## Calculated formation energy and density of states near the Fermi level for crystals that contain lithium

For 16 crystals that contain lithium, we calculated the formation energy and density of states near the Fermi level with PBE, using GPAW. The results are given below.

```
crystal         structure  formation energy (eV/atom)  DOS within 0.2 eV of the Fermi level (states/eV per atom)
Li2ScTaS4            P2/m                      -1.427                                                        0.4
Li2ScTaTe4           P2/m                      -0.793                                                        0.5
LiLaPbP2             Pmmm                      -0.731                                                        0.3
LiMgPd2           Heusler                      -0.606                                                        0.2
Li2ScTaIr4           R-3m                      -0.528                                                        0.4
Li2Pt              P6/mmm                      -0.528                                                        0.2
Li5InP             P4/mmm                      -0.417                                                        0.4
CaLi4CdSn2           R-3m                      -0.390                                                        0.3
Li2LaIn           Heusler                      -0.332                                                        0.3
Li4Mg2SnPb           R-3m                      -0.304                                                        0.2
Li2MgGe2Sn            R3m                      -0.230                                                        0.2
LiHfGa              P-6m2                      -0.207                                                        0.6
Li2Cd4CuAu            R3m                      -0.201                                                        0.3
Li2In2Sn2Sb3As       Fmm2                      -0.124                                                        0.4
Li3Zn3Cu2            P4mm                      -0.098                                                        0.3
Li2Be2TeC            P4mm                      -0.075                                                        0.2
```

Across these crystals, the formation energy does not follow the density of states near the Fermi level in any clear way.